The following values of ionisation energy and electron affinity were calculated for 14 films that contain antimony with PBE0@PBE, using GPAW. The geometries used here had been relaxed with PBEsol.

```
crystal          crystal structure                     film  ionisation energy (eV)  electron affinity (eV)
LaSbO4(010)                   Pbcn                   12.9 Å                    6.89                    1.72
Ba2LaSbO6(010)                C2/m                    9.1 Å                    6.69                    2.37
Ga2SbP(10-10)                    –    8 Å, P at the surface                    6.00                    4.09
Al6SbAsP4(010)                  Cm                   17.9 Å                    5.83                    3.98
Ga3SbAs2(100)                 Imm2                    4.1 Å                    5.80                    3.08
Ir2SbAsS2(001)                P2_1                   11.8 Å                    5.77                    4.15
Ga2SbAs(10-10)                   –   8 Å, As at the surface                    5.75                    3.83
Ga5SbAs4(100)                 Imm2                    8.1 Å                    5.54                    3.39
Al6Sb3AsP2(010)                 Cm                   18.6 Å                    5.42                    3.83
AlIn2SbP2(010)                Imm2                    8.5 Å                    5.35                    3.48
ZnSb(010)                     Pbca                    3.8 Å                    5.33                    3.25
AlIn4SbP4(100)                 I-4                   18.7 Å                    5.25                    3.02
Zn3SbP5(001)                     –  14 Å, Sb at the surface                    5.20                    2.58
AlGaInSb2P(110)             C222_1                    5.7 Å                    5.11                    3.28
```

The largest electron affinity in the table belongs to Ir2SbAsS2(001), at 4.15 eV. The smallest electron affinity belongs to LaSbO4(010), at 1.72 eV. In these data, the ionisation energy gives no clear indication of the electron affinity. Averaged over the 6 crystals that contain arsenic, the electron affinity is 3.71 eV, against 2.97 eV for the rest.